**Computed minimum direct gaps for a set of crystals of space group Pmc2_1**

For 8 crystals of space group Pmc2_1, the minimum direct gaps were calculated with LDA using Quantum ESPRESSO 7.5. The results are given in the table below. The geometries used here were taken from earlier relaxations with rev-vdW-DF2. The values of mean atomic mass were taken from the formulas and were not part of the computed results.

```
crystal  mean atomic mass (u)  minimum direct gap (eV)
Ge4Se3S                  69.9                    0.733
GeSnSe2                  87.3                    0.831
Ge2SeS                   64.1                    1.018
GePbS2                   86.0                    1.145
GeSnS2                   63.9                    1.201
GeSnO2                   55.8                    1.616
WMoO6                    47.0                    2.262
WO2F2                    50.8                    2.983
```

Among these crystals, the minimum direct gap reached its maximum of 2.983 eV for WO2F2 and its minimum of 0.733 eV for Ge4Se3S. On the whole, the minimum direct gap and the mean atomic mass moved in opposite directions: crystals whose minimum direct gap was larger mostly had a lower mean atomic mass. An exception was GeSnSe2, whose minimum direct gap of 0.831 eV exceeded the 0.733 eV of Ge4Se3S, while its mean atomic mass of 87.3 u was higher than the 69.9 u of Ge4Se3S. Grouping the crystals showed that the 3 that contain oxygen had an average minimum direct gap of 2.287 eV, while the remaining ones had an average of 0.986 eV.